### Computed density of states near the Fermi level, mean nearest-neighbour distance and Fermi velocity for a set of crystals of three elements

Here the density of states near the Fermi level, mean nearest-neighbour distance and Fermi velocity of 10 crystals of three elements are shown. Each value was calculated in SIESTA, with WC as the method.

```
crystal  structure  DOS within 0.2 eV of the Fermi level (states/eV per atom)  mean nearest-neighbour distance (Å)  mean Fermi velocity (×10⁵ m/s)
CoNiRu2       P2/m                                                      1.653                                2.506                             2.3
AlCu2Mo      F-43m                                                      1.068                                2.583                             2.1
TiNiSi2     P4/mmm                                                      0.475                                2.575                             4.3
MgNi2Sb    Heusler                                                      0.444                                2.656                             6.0
NiRu2Mo       P2/m                                                      1.188                                2.536                             2.8
ZrWN2        P-6m2                                                      0.373                                2.109                             6.4
ZnCuS2        C2/m                                                      0.340                                2.336                             5.6
TiNbGe2       Pmm2                                                      0.508                                2.727                             5.2
NiAgO2        R-3m                                                      0.561                                1.977                             2.4
Ta2AuPd       Pmmm                                                      0.575                                2.782                             5.8
```

- The mean nearest-neighbour distance ranges from 1.977 Å for NiAgO2 to 2.782 Å for Ta2AuPd.
- If the mean nearest-neighbour distance and the density of states near the Fermi level of the crystals are compared, no clear pattern is found.
- If AlCu2Mo is compared with TiNiSi2, almost equal values of mean nearest-neighbour distance are found, 2.583 Å and 2.575 Å. The density of states near the Fermi level is clearly different, though: 1.068 states/eV per atom and 0.475 states/eV per atom.